**Calculated maximum gap near the Fermi level and change in volume per atom of selenium-doped crystals**

Using PBEsol in VASP 6.6.1, maximum gap near the Fermi level and change in volume per atom were calculated for 8 selenium-doped crystals, and the table gives the results.

<table>
<tr><th>crystal</th><th>crystal structure</th><th>defect</th><th>max. gap near the Fermi level (eV)</th><th>change in volume (%)</th></tr>
<tr><td>HgTe</td><td>P3_121</td><td>Se-doped, cell of 24 atoms</td><td>0.3</td><td>-1.2</td></tr>
<tr><td>SnS2</td><td>Fd-3m</td><td>Se-doped, cell of 24 atoms</td><td>0.9</td><td>0.9</td></tr>
<tr><td>KPt2S3</td><td>R-3m</td><td>Se-doped, cell of 24 atoms</td><td>1.1</td><td>0.8</td></tr>
<tr><td>Al2AsP</td><td>P-4m2</td><td>Se-doped, cell of 32 atoms</td><td>1.2</td><td>0.4</td></tr>
<tr><td>Cs3Sb2Cl9</td><td>P321</td><td>Se-doped, cell of 28 atoms</td><td>1.6</td><td>-0.4</td></tr>
<tr><td>Si3N4</td><td>I-43d</td><td>Se-doped, cell of 28 atoms</td><td>2.1</td><td>6.0</td></tr>
<tr><td>SrO</td><td>rock salt</td><td>Se-doped, cell of 32 atoms</td><td>2.9</td><td>4.9</td></tr>
<tr><td>Si5GeN8</td><td>Pm</td><td>Se-doped, cell of 28 atoms</td><td>3.0</td><td>5.1</td></tr>
</table>

The maximum gap near the Fermi level and the change in volume per atom tend to rise together: a crystal whose maximum gap near the Fermi level is larger usually has a larger change in volume per atom. Against the trend, the change in volume per atom of Se-doped Cs3Sb2Cl9 (-0.4 %) is smaller than that of Se-doped SnS2 (0.9 %), even though the maximum gap near the Fermi level of Se-doped Cs3Sb2Cl9 is larger, 1.6 eV against 0.9 eV. The maximum gap near the Fermi level is largest for Se-doped Si5GeN8 (3.0 eV) and smallest for Se-doped HgTe (0.3 eV).